For this exercise I calculated the density of states near the Fermi level and volume per atom of 6 crystals of space group R3m that contain palladium with r2SCAN, running the unnamed code, and collected the results in the table below. Unlike the other columns, the mean atomic mass needs no calculation beyond the formula.

```
crystal     DOS within 0.2 eV of the Fermi level (states/eV per atom)  mean atomic mass (u)  volume per atom (Å³)
In3Au2Pd                                                         0.38                140.80                22.143
CuAgPdSn                                                         0.31                 99.14                16.306
Co3Ni3Pd                                                         1.00                 65.61                11.373
In2Au2PdSb                                                       0.40                141.96                22.636
Ni4PdPt2                                                         0.74                104.48                12.996
CoNi3Pd4                                                         0.83                 82.59                13.101
```

As a rule, where the mean atomic mass is higher, the volume per atom is larger too. Among the exceptions I count Ni4PdPt2 and CuAgPdSn. Here the crystal with the higher mean atomic mass, Ni4PdPt2 (104.48 u against 99.14 u), has the smaller volume per atom (12.996 Å³ against 16.306 Å³). No crystal in the table has a volume per atom above that of In2Au2PdSb (22.636 Å³) or below that of Co3Ni3Pd (11.373 Å³). The 3 crystals that contain nickel have a mean volume per atom of 12.490 Å³. For the others the mean is 20.362 Å³.